This table collects calculated distance to the site's neighbours and change in volume per atom for 6 point defects in crystals that contain hafnium, obtained with MACE-MPA-0 in MACE.

\begin{tabular}{lrrrr}
\hline
crystal & crystal structure & defect & mean distance to neighbours (Å) & change in volume (\%) \\
\hline
Hf3N4 & I-43d & Ca-doped, cell of 28 atoms & 2.420 & 1.33 \\
Hf2Ti3C2N3 & Cm & 25\% Si & 2.415 & 5.07 \\
Hf2Ti3CN4 & R-3m & 25\% Zr & 2.285 & 0.58 \\
HfTiC2 & R-3m & 25\% Nb & 2.259 & -1.52 \\
HfSiO4 & I4\_1/amd & 25\% Nb & 2.183 & -0.16 \\
BaSrHf2O6 & Cmmm & 8.33\% N & 2.067 & 0.57 \\
\hline
\end{tabular}

The largest distance to the site's neighbours in the table belongs to Ca-doped Hf3N4 (2.420 Å), the smallest to BaSrHf2O6 with 8.33% N (2.067 Å). In this table, distance to the site's neighbours and change in volume per atom tend to rise together.

Compare HfTiC2 with 25% Nb and BaSrHf2O6 with 8.33% N: the distance to the site's neighbours is 2.259 Å for HfTiC2 with 25% Nb and 2.067 Å for BaSrHf2O6 with 8.33% N, yet the change in volume per atom of HfTiC2 with 25% Nb, -1.52 %, is smaller than that of BaSrHf2O6 with 8.33% N, 0.57 %. The 3 crystals that contain nitrogen have a mean distance to the site's neighbours of 2.373 Å, the others a mean of 2.170 Å. Ca-doped Hf3N4 and Hf2Ti3C2N3 with 25% Si have nearly the same distance to the site's neighbours, 2.420 Å and 2.415 Å, but clearly different change in volume per atom: 1.33 % against 5.07 %.